**Computed minimum optical phonon frequency and volume per atom of crystals that contain tellurium**

The values in this table are minimum optical phonon frequency and volume per atom for 13 crystals that contain tellurium, calculated in VASP at the PBE level.

```
crystal	structure	min. optical phonon at Γ (cm⁻¹)	volume per atom (Å³)
Be2TeS	P-4m2	158.5	18.405
MnCdTe2	P-3m1	59.7	26.828
NiPtTe2	P-3m1	44.8	20.438
CdPbTeSe	R3m	42.6	29.254
BaTeCNCl	P2_1/m	36.1	28.456
CaPbTe2	P4/mmm	31.0	34.225
MgPbTeSe	P3m1	30.1	37.598
Y2Te2O	P-6m2	29.3	27.919
Mg3Te2Se	P6_3mc	23.9	31.802
MgCd2HgTe4	Amm2	22.6	35.938
ZnCd2HgTe4	P3m1	19.0	34.711
Mg5HgTe4Se2	P3m1	18.7	32.198
MgHg2Te2Se	P3m1	18.0	33.848
```

The minimum optical phonon frequency and the volume per atom broadly run in opposite directions here. A higher minimum optical phonon frequency usually means a smaller volume per atom, though not in every case. MgPbTeSe goes against this. Its minimum optical phonon frequency is higher than that of Mg5HgTe4Se2 (30.1 cm⁻¹ against 18.7 cm⁻¹), yet its volume per atom is larger (37.598 Å³ against 32.198 Å³).